### Formation energy and mean nearest-neighbour distance of crystals that contain gallium

The table below lists formation energy and mean nearest-neighbour distance for 18 crystals that contain gallium, calculated with PBE+D3 in CP2K 2026.2. Unlike the other columns, mean atomic mass follows from the formula and was not calculated.

```
crystal              formation energy (eV/atom)  mean nearest-neighbour distance (Å)  mean atomic mass (u)
AlGa2InO6 (Cm)                          -1.9655                               1.8973                 37.72
LiGaSeS (Cm)                            -0.9605                               2.3066                 46.92
GaSe (P-6m2)                            -0.6304                               2.4694                 74.35
Al3GaAs2P2 (R3m)                        -0.5293                               2.4009                 45.31
Al3GaAs2N2 (R3m)                        -0.4357                               2.0769                 41.07
AlGa4InAs6 (C222)                       -0.3416                               2.4861                 72.52
Al3Ga4BiAs6 (I-4m2)                     -0.3228                               2.5028                 72.74
Ga2InAs2P (P3m1)                        -0.3183                               2.4642                 72.51
Ga4InAs5 (R3m)                          -0.3109                               2.4877                 76.83
GaTlTeSe (P-6m2)                        -0.2930                               2.6653                120.17
GaInAs2 (Pmc2_1)                        -0.2888                               2.5265                 83.60
GaInAs2 (P3m1)                          -0.2732                               2.5340                 83.60
GaIn3As4 (P-43m)                        -0.2684                               2.5703                 89.23
Ga2InSbP2 (P3m1)                        -0.1978                               2.4946                 73.00
AlGa2InBi2As2 (Pm)                      -0.1383                               2.5768                106.13
GaInBP3 (P3m1)                          -0.0676                               2.2089                 48.05
GaIn5Bi5P (Pmm2)                         0.0155                               2.9949                143.31
GaBSbP3 (P3m1)                           0.0871                               2.2093                 49.20
```

As a rule, mean atomic mass and mean nearest-neighbour distance go up together here: a higher mean atomic mass mostly comes with a larger mean nearest-neighbour distance. Compare GaSe with Al3Ga4BiAs6: mean atomic mass 74.35 u against 72.74 u, so GaSe has the higher mean atomic mass. Its mean nearest-neighbour distance, 2.4694 Å, is still smaller than the 2.5028 Å of Al3Ga4BiAs6. Mean nearest-neighbour distance ranges from 1.8973 Å for AlGa2InO6 to 2.9949 Å for GaIn5Bi5P.